## Calculated values: volume per atom and band gap of crystals that contain cadmium

All values in the table were calculated with HSE12 in VASP and give the volume per atom and band gap of 7 crystals that contain cadmium.

| crystal | structure | volume per atom (Å³) | band gap (eV) |
|---|---|---|---|
| HgCdTe2 | P3m1 | 35.114 | 0.85 |
| CdAg2GeTe4 | I-42m | 32.223 | 0.86 |
| CdAg2SnTe4 | I-42m | 33.919 | 0.90 |
| GaCdAsSe | R3m | 25.424 | 1.35 |
| CdAg2SiTe4 | I-42m | 31.541 | 1.40 |
| Al2GaCd3As3Se3 | Cm | 25.318 | 2.03 |
| AlCdAsSe | R3m | 25.279 | 2.30 |

The band gap is largest for AlCdAsSe (2.30 eV) and smallest for HgCdTe2 (0.85 eV). A larger volume per atom mostly goes with a smaller band gap.

Compared with CdAg2GeTe4, CdAg2SnTe4 has the larger volume per atom (33.919 Å³ against 32.223 Å³), yet its band gap is larger, at 0.90 eV against 0.86 eV. Going down the group in CdAg2SiTe4 1.40 eV, CdAg2GeTe4 0.86 eV, CdAg2SnTe4 0.90 eV, with only one element replaced, the band gap shows no consistent direction.